Calculated values (PET-OMAD-S, UPET) of the defect formation energy, maximum shift of a host atom and outward shift of the neighbours are tabulated for 11 point defects in crystals that contain carbon.

| crystal | crystal structure | defect | defect formation energy (eV) | max. shift of a host atom (Å) | mean outward shift of neighbours (Å) |
|---|---|---|---|---|---|
| Ti2CN | R-3m | N-on-C antisite, cell of 28 atoms | −2.01 | 0.01 | 0.01 |
| Hf2Ti3NbC6 | C2/m | Ti vacancy (site 2 of 2), cell of 23 atoms | 8.82 | 0.06 | 0.05 |
| HfTaAlC | P-3m1 | Ta-on-Al antisite, cell of 32 atoms | 1.38 | 0.06 | 0.01 |
| Nb6AlSiC4 | P-6m2 | Al vacancy, cell of 47 atoms | 2.60 | 0.08 | −0.02 |
| InC | rock salt | C vacancy, cell of 31 atoms | −0.81 | 0.08 | 0.08 |
| Ta3NbC4 | Cmmm | C vacancy (next to 1 Nb and 5 Ta), cell of 31 atoms | 0.36 | 0.09 | 0.07 |
| HfTa2NbC4 | C2/m | C vacancy (next to 1 Hf, 2 Nb and 3 Ta), cell of 31 atoms | 0.62 | 0.11 | 0.09 |
| Si7C | P-43m | C-on-Si antisite (next to 1 C), cell of 32 atoms | 0.64 | 0.37 | −0.37 |
| Si5PbC6 | Pm | C vacancy (site 1 of 6), cell of 23 atoms | 1.16 | 0.45 | 0.21 |
| Si3Ge2C | Imm2 | C vacancy, cell of 29 atoms | 0.68 | 0.49 | −0.10 |
| Si3GeSnC3 | P3m1 | C vacancy (site 2 of 3), cell of 31 atoms | −0.59 | 1.27 | −0.26 |

The maximum shift of a host atom does not follow the outward shift of the neighbours in any clear way here. A mean outward shift of the neighbours of −0.11 Å is found for the 5 crystals that contain silicon, against 0.05 Å for the rest. Neutral defects are assumed throughout. The energies are referred to exchange of atoms with the pure elements.